A table of point defects in crystals that contain zirconium and their change in volume per atom and distance to the site's neighbours

MACE 0.3.16 was used to compute the change in volume per atom and distance to the site's neighbours of 8 point defects in crystals that contain zirconium with MACE-MPA-0. The table collects the results.

```
crystal	crystal structure	defect	change in volume (%)	mean distance to neighbours (Å)
ZrO2	C2/m	12.5% Y	3.0	2.29
Li2ZrTeO6	R3	Cd-doped, cell of 40 atoms	2.9	2.18
ZrTiSi4	Amm2	11.1% Sc	-0.2	2.78
Zr2Ti3	Cm	Nb-doped, cell of 30 atoms	0.1	3.01
ZrHfO4	Pc	Cu-doped, cell of 24 atoms	-1.4	2.18
SrZrNb2O8	C2	6.25% As	15.3	2.32
ZrS	Pmmn	6.25% Hf, +1% biaxial strain in the (100) plane	-0.2	2.67
ZrHf2TiSi8	C222	12.5% Al	1.1	2.77
```

The change in volume per atom ranges from -1.4 % for Cu-doped ZrHfO4 up to 15.3 % for SrZrNb2O8 with 6.25% As. There is no obvious pattern between the change in volume per atom and the distance to the site's neighbours in these data. On average, the change in volume per atom is 5.0 % for the 4 crystals that contain oxygen, and 0.2 % for the others.